## Fermi velocity and lattice parameter a across a set of crystals with the fluorite structure

The table below lists the Fermi velocity and lattice parameter a of 8 crystals with the fluorite structure, all calculated with PBE+D3(BJ) in VASP.

```
crystal	mean Fermi velocity (×10⁵ m/s)	a (Å)
WO2	2.025	4.9230
LuH2	7.216	4.9699
TaS2	3.000	5.9733
AgF2	1.025	5.4068
AuO2	3.240	5.1582
HfSe2	5.421	6.4850
CuCl2	1.708	6.0888
LaH2	5.074	5.5951
```

At 7.216 ×10⁵ m/s, the Fermi velocity of LuH2 is highest among these crystals, and at 1.025 ×10⁵ m/s, that of AgF2 is lowest. The Fermi velocity and the lattice parameter a do not appear to be related in any consistent way for these crystals.